### A comparison of effective electron mass and effective hole mass among crystals that contain oxygen

The table below lists the effective electron mass and effective hole mass of 10 crystals that contain oxygen, calculated with PBEsol in ABINIT 10.8.3. The structures were not relaxed with the method used for these calculations. They come from an earlier relaxation with PBE. The mean atomic mass column needs no calculation, since it is fixed by the formula of each crystal.

```
crystal            mean atomic mass (u)  electron mass (mₑ)  hole mass (mₑ)
TiSiO4 (Cmmm)                      23.3                 0.8             1.9
ZrSO (P4/nmm)                      46.4                 0.4             0.5
Ga2Ge2O7 (Fd-3m)                   36.1                 0.2             1.6
In2Ge2O7 (Fd-3m)                   44.3                 0.2             1.8
ScAl2BiO6 (R3)                     40.4                 0.8             1.7
Li4ZrS3O (Cmc2_1)                  25.7                 1.7             1.2
HfO2 (P2_1/c)                      70.2                 1.4             2.3
SiGe2SnO8 (Cmm2)                   35.0                 0.2             1.4
ZnCdGe2O6 (R3)                     41.9                 0.2             2.8
YAlO3 (P3m1)                       32.8                 0.4             1.4
```

ZnCdGe2O6 has the largest effective hole mass in the set, at 2.8 mₑ, while the smallest effective hole mass belongs to ZrSO, at 0.5 mₑ. We see no consistent pattern linking mean atomic mass to effective hole mass among these crystals.